**Calculated formation energy and mean nearest-neighbour distance of crystals of space group Pm**

Using r2SCAN+D3(BJ) in VASP, I worked out the formation energy and mean nearest-neighbour distance for 20 crystals of space group Pm, and these calculated values make up the table below. It should be said that the mean atomic mass is taken from the formula and is not an output of the calculations.

```
crystal         mean atomic mass (u)  formation energy (eV/atom)  mean nearest-neighbour distance (Å)
In2Bi2Te5S                     131.8                      -0.357                                 2.89
Bi4Se3SCl4                     103.9                      -0.802                                 2.79
W3MoTe6Se2                     130.9                      -0.245                                 2.67
Hf2Sn2Te3Se2S3                 102.6                      -0.846                                 2.64
ZrTeSe2                         94.2                      -1.082                                 2.64
W2As2IBr                       120.7                       0.082                                 2.60
WMoTe2Se2                      115.5                      -0.429                                 2.59
W4As4IBr3                      116.8                       0.028                                 2.58
W4Te5S3                        122.5                      -0.333                                 2.58
W3MoTe2Se6                     114.7                      -0.505                                 2.56
Ti2TeSe2S                       68.9                      -1.119                                 2.54
Re2W2TeSe7                     118.4                      -0.317                                 2.53
ZrTaW2Se6S2                     98.1                      -0.892                                 2.51
ZrHfMo2S8                       59.8                      -1.264                                 2.48
Nb2W2TeSe2S5                    83.3                      -0.917                                 2.48
Hf2ReWSe3S5                     93.7                      -1.042                                 2.47
W2Mo2TeSe3S4                    87.7                      -0.781                                 2.46
NbW3S8                          75.1                      -0.879                                 2.42
Ti2WMoS8                        52.7                      -1.200                                 2.41
Au2C2SN2O                       61.8                       0.087                                 1.45
```

Crystals whose mean nearest-neighbour distance is larger mostly turn out to have a higher mean atomic mass as well. ZrTeSe2 and Re2W2TeSe7 are a case where the tendency fails, since ZrTeSe2 has the larger mean nearest-neighbour distance (2.64 Å compared with 2.53 Å) but a mean atomic mass that is lower (94.2 u compared with 118.4 u). Looking at the mean nearest-neighbour distance, the two ends of the range are In2Bi2Te5S at 2.89 Å and Au2C2SN2O at 1.45 Å.